Calculations with SevenNet-0+D3(BJ) in SevenNet 0.13.0 give the Young's modulus, maximum zone-centre phonon frequency without LO shift and lattice parameter a of the 12 crystals of space group Cmm2 shown in the table. Note on the columns: the mean atomic mass is obtained from the formula, not from the calculations.

```
crystal        Young's modulus (GPa)  mean atomic mass (u)  max. phonon at Γ, no LO shift (cm⁻¹)   a (Å)
Ba3Ti2SnO9                     207.1                    51                                 711.7  5.7111
Ba3HfTi2O9                     215.4                    55                                 743.1  5.7199
Zn2CdHgTe2Se2                   32.6                   107                                 183.2  8.4908
Hf2SiSnO8                      268.7                    53                                 812.6  6.5681
Zr2SiSnO8                      245.4                    38                                 791.4  6.5973
Si2GeSnO8                      330.4                    31                                 871.4  6.1500
Zn2BeCdTe2Se2                   43.5                    83                                 459.2  8.3113
HfSi2GeO8                      338.0                    36                                 895.1  6.1531
Ti2SiSnO8                      273.8                    31                                 809.5  6.4362
ZrSi2GeO8                      311.3                    29                                 879.1  6.1540
ZnIn2Se2S2                      44.0                    74                                 292.5  7.9677
SiSnPb2O8                      181.3                    57                                 729.5  6.6394
```

Crystals with a higher maximum zone-centre phonon frequency without LO shift tend to have a higher Young's modulus as well. The trend does not hold for every pair. Hf2SiSnO8 has the higher maximum zone-centre phonon frequency without LO shift (812.6 cm⁻¹ against 809.5 cm⁻¹), yet its Young's modulus is lower than that of Ti2SiSnO8 (268.7 GPa against 273.8 GPa).